Table of gap between filled and empty levels and defect formation energy, calculated with PBEsol in VASP, covering 15 point defects in crystals that contain nitrogen.

| crystal | crystal structure | defect | gap between filled and empty levels (eV) | defect formation energy (eV) |
|---|---|---|---|---|
| Y3Sc5N8 | Pmm2 | N vacancy (site 1 of 6), cell of 31 atoms | 0.000 | 3.302 |
| AlGaInN3 | P3m1 | N interstitial, cell of 25 atoms | 0.000 | 2.950 |
| Al2GaIn3N6 | P3m1 | H interstitial, cell of 37 atoms | 0.000 | 1.585 |
| SrMg2N2 | P4mm | Sr vacancy, cell of 29 atoms | 0.000 | 4.031 |
| Si5GeN8 | Pm | N vacancy (site 6 of 8), cell of 27 atoms | 0.000 | 5.620 |
| Li4NF | I4_1/a | F vacancy, cell of 23 atoms | 0.000 | 6.221 |
| GaInN2 | P3m1 | N interstitial, cell of 37 atoms | 0.000 | 3.016 |
| GaIn3N4 | P3m1 | In-on-Ga antisite (site 2 of 2), cell of 48 atoms | 0.000 | 0.607 |
| Ca2ZnN2 | I4/mmm | Ca interstitial, cell of 26 atoms | 0.382 | 2.410 |
| Sc2InN3 | Immm | O interstitial, +2.4% biaxial strain in the (001) plane, cell of 31 atoms | 1.090 | 0.129 |
| AlGa4InN6 | Cm | O interstitial, cell of 37 atoms | 1.204 | 1.243 |
| Si2GeSn3N8 | Pm | Si-on-Sn antisite (site 2 of 3), cell of 28 atoms | 1.414 | -2.712 |
| AlGa2N3 | Cmc2_1 | Ga-on-Al antisite, cell of 24 atoms | 2.478 | 1.784 |
| Al2InB5N8 | I-4m2 | Al-on-B antisite (4-fold site), cell of 32 atoms | 2.990 | -1.267 |
| Si3Ge3N8 | R3 | Si-on-Ge antisite, cell of 28 atoms | 3.059 | -2.445 |

Of all entries, the F vacancy in Li4NF shows the highest defect formation energy (6.221 eV) and the Si-on-Sn antisite in Si2GeSn3N8 the lowest (-2.712 eV). There is a general tendency here for a higher defect formation energy to go with a smaller gap between filled and empty levels. The trend fails for the Ca interstitial in Ca2ZnN2 and the In-on-Ga antisite in GaIn3N4. Although the defect formation energy of the Ca interstitial in Ca2ZnN2 is higher (2.410 eV, against 0.607 eV), its gap between filled and empty levels is larger, at 0.382 eV against 0.000 eV.